# Results for crystals that contain oxygen: maximum atomic spin moment and band gap

For 10 crystals that contain oxygen I calculated the maximum atomic spin moment and band gap with HSE06@PBE, using GPAW, and the following table sets out the results. For the structures I relied on a prior relaxation with PBEsol, a separate method from the one behind these numbers. The mean atomic mass is taken from the formula, so it is not a calculated result like the rest of the table.

| crystal | structure | max. spin moment of an atom (μB) | band gap (eV) | mean atomic mass (u) |
|---|---|---|---|---|
| Mg2TaMoO6 | R3 | 2.24 | 2.4 | 42.15 |
| Sr2LaRuO6 | R-3 | 2.01 | 2.3 | 51.12 |
| Ca2LaRuO6 | R-3 | 2.00 | 2.3 | 41.61 |
| BaSrLaRuO6 | R3 | 2.00 | 2.2 | 56.09 |
| Ba2LaRuO6 | P-1 | 1.99 | 2.1 | 61.06 |
| Sr3LiRuO6 | R-3c | 1.93 | 2.2 | 42.44 |
| Ca3LiRuO6 | R-3c | 1.92 | 2.1 | 29.48 |
| Ba3LiRuO6 | R-3c | 1.91 | 2.3 | 56.00 |
| Na4IrRuO6 | C2 | 1.52 | 0.9 | 40.10 |
| Li2IrO3 | C2/m | 0.55 | 1.7 | 42.35 |

On the whole, crystals with a larger maximum atomic spin moment also have a larger band gap, though the rule is not strict. Compare Ba2LaRuO6 and Ba3LiRuO6. The maximum atomic spin moment is 1.99 μB for Ba2LaRuO6 and 1.91 μB for Ba3LiRuO6, the band gap 2.1 eV and 2.3 eV. Here the crystal with the larger maximum atomic spin moment has the smaller band gap, contrary to the trend. Consider Ca3LiRuO6 1.92 μB, Sr3LiRuO6 1.93 μB, Ba3LiRuO6 1.91 μB. Each step replaces an element by the next one down the same group, but the maximum atomic spin moment does not follow a single direction.